## Comparing minimum direct gap and electron affinity among films with (11-20) faces that contain oxygen

Here we look at 10 films with (11-20) faces that contain oxygen. Their minimum direct gap and electron affinity, as listed below, are results of calculations with HSE06@PBE, performed in GPAW 26.7.0. All structures had been relaxed beforehand, using r2SCAN.

```
crystal         crystal structure   film  minimum direct gap (eV)  electron affinity (eV)
KClO3(11-20)                  R3m  5.7 Å                     7.13                     0.8
NaLaO2(11-20)                R-3m  7.2 Å                     3.86                     1.1
Cs2O(11-20)                  R-3m  8.3 Å                     2.11                     1.2
La2SO2(11-20)               P-3m1  6.0 Å                     3.48                     1.3
LaLuO3(11-20)                P3m1  3.7 Å                     4.58                     1.4
KBrO3(11-20)                  R3m  5.9 Å                     6.09                     1.6
Al2O3(11-20)                  R3m  9.1 Å                     5.29                     2.8
Al2CO(11-20)                P-6m2  3.5 Å                     3.56                     3.0
MgZnO2(11-20)               P-6m2  5.2 Å                     3.98                     3.2
SrBi2O6(11-20)              P-31m  8.4 Å                     2.30                     5.9
```

We find no clear connection between electron affinity and minimum direct gap among these crystals.